Lattice parameter a, minimum direct gap and density of crystals with the rock-salt structure

Calculations with PBE+D4 in CP2K give the lattice parameter a, minimum direct gap and density for the 17 crystals with the rock-salt structure in the table below. Unlike the other columns, the mean atomic mass needs no calculation of this kind, since the formula alone fixes it.

```json
[
  {"crystal": "LiH", "mean atomic mass (u)": 3.97, "a (Å)": 3.990, "minimum direct gap (eV)": 3.1, "density (g/cm³)": 0.831},
  {"crystal": "AlN", "mean atomic mass (u)": 20.49, "a (Å)": 4.029, "minimum direct gap (eV)": 5.8, "density (g/cm³)": 4.163},
  {"crystal": "LiF", "mean atomic mass (u)": 12.97, "a (Å)": 4.053, "minimum direct gap (eV)": 8.9, "density (g/cm³)": 2.587},
  {"crystal": "NaF", "mean atomic mass (u)": 20.99, "a (Å)": 4.698, "minimum direct gap (eV)": 6.1, "density (g/cm³)": 2.689},
  {"crystal": "LiCl", "mean atomic mass (u)": 21.20, "a (Å)": 5.082, "minimum direct gap (eV)": 6.5, "density (g/cm³)": 2.145},
  {"crystal": "LiBr", "mean atomic mass (u)": 43.42, "a (Å)": 5.427, "minimum direct gap (eV)": 5.0, "density (g/cm³)": 3.609},
  {"crystal": "MgSe", "mean atomic mass (u)": 51.64, "a (Å)": 5.487, "minimum direct gap (eV)": 2.4, "density (g/cm³)": 4.154},
  {"crystal": "AgCl", "mean atomic mass (u)": 71.66, "a (Å)": 5.542, "minimum direct gap (eV)": 3.0, "density (g/cm³)": 5.593},
  {"crystal": "RbF", "mean atomic mass (u)": 52.23, "a (Å)": 5.724, "minimum direct gap (eV)": 5.5, "density (g/cm³)": 3.701},
  {"crystal": "MgTe", "mean atomic mass (u)": 75.95, "a (Å)": 5.941, "minimum direct gap (eV)": 2.1, "density (g/cm³)": 4.811},
  {"crystal": "RbH", "mean atomic mass (u)": 43.24, "a (Å)": 5.951, "minimum direct gap (eV)": 2.9, "density (g/cm³)": 2.725},
  {"crystal": "NaBr", "mean atomic mass (u)": 51.45, "a (Å)": 5.956, "minimum direct gap (eV)": 4.1, "density (g/cm³)": 3.235},
  {"crystal": "AgI", "mean atomic mass (u)": 117.39, "a (Å)": 6.058, "minimum direct gap (eV)": 2.5, "density (g/cm³)": 7.015},
  {"crystal": "KCl", "mean atomic mass (u)": 37.27, "a (Å)": 6.309, "minimum direct gap (eV)": 5.1, "density (g/cm³)": 1.971},
  {"crystal": "BaSe", "mean atomic mass (u)": 108.15, "a (Å)": 6.606, "minimum direct gap (eV)": 2.1, "density (g/cm³)": 4.985},
  {"crystal": "KBr", "mean atomic mass (u)": 59.50, "a (Å)": 6.611, "minimum direct gap (eV)": 4.4, "density (g/cm³)": 2.736},
  {"crystal": "RbCl", "mean atomic mass (u)": 60.46, "a (Å)": 6.646, "minimum direct gap (eV)": 4.9, "density (g/cm³)": 2.736}
]
```

If we compare two crystals, the one with the larger lattice parameter a will in most cases also have the higher mean atomic mass. KCl and AgCl go against this. Although KCl has the larger lattice parameter a of the two (6.309 Å and 5.542 Å), its mean atomic mass of 37.27 u is lower than the 71.66 u of AgCl. The 4 crystals that contain lithium have a mean lattice parameter a of 4.638 Å, the others one of 5.812 Å.